Listed below are the lattice parameter a, lattice parameter b and band gap of 10 crystals of space group P2/c that contain oxygen, as calculated with PBEsol in the unnamed plane-wave code.

| crystal | a (Å) | b (Å) | band gap (eV) |
|---|---|---|---|
| TaInO4 | 4.837 | 5.802 | 3.643 |
| NbInO4 | 4.849 | 5.796 | 3.232 |
| MnWO4 | 4.732 | 5.714 | 0.482 |
| NbFeO4 | 4.650 | 5.618 | 0.243 |
| ScNbO4 | 4.808 | 5.665 | 3.544 |
| LaTaO4 | 5.295 | 5.671 | 3.907 |
| NbTlO4 | 4.983 | 5.904 | 2.185 |
| YTaO4 | 5.100 | 5.419 | 4.030 |
| NbGaO4 | 4.609 | 5.572 | 3.096 |
| NbMnO4 | 4.602 | 5.595 | 0.000 |

The band gap is largest for YTaO4 (4.030 eV) and smallest for NbMnO4 (0.000 eV). In most cases, the lattice parameter a is larger where the band gap is larger. An exception to this tendency is provided by ScNbO4 and NbTlO4: ScNbO4 has the larger band gap of the two (3.544 eV against 2.185 eV), yet its lattice parameter a (4.808 Å) is smaller than that of NbTlO4 (4.983 Å). In the sequence NbGaO4 3.096 eV, NbInO4 3.232 eV, NbTlO4 2.185 eV, only one element changes, moving down its group, yet the band gap neither increases nor decreases throughout. For the remaining crystals the mean band gap is 1.826 eV, whereas for the 3 crystals that contain tantalum it is 3.860 eV.